For 6 crystals of space group Cmcm that contain selenium, the volume per atom and lattice parameter b were calculated with rev-vdW-DF2 using Quantum ESPRESSO 7.5. The values are given below. No calculation is needed for the mean atomic mass, which is fixed by the formula of each crystal.

```
crystal     volume per atom (Å³)    b (Å)  mean atomic mass (u)
PbSe                      28.723  12.0048                 143.1
Ge2SbSe2I3                29.844  13.6634                 100.7
SnSe                      26.713  11.7959                  98.8
TiSe5                     24.348  13.4288                  73.8
CuBiSeCl2                 22.993  12.8679                  84.5
Ti2TeSeC                  21.235  12.5029                  62.9
```

In this set of crystals, volume per atom and lattice parameter b do not appear to be related in any clear way. The largest lattice parameter b in the table is found for Ge2SbSe2I3 (13.6634 Å), and the smallest lattice parameter b for SnSe (11.7959 Å).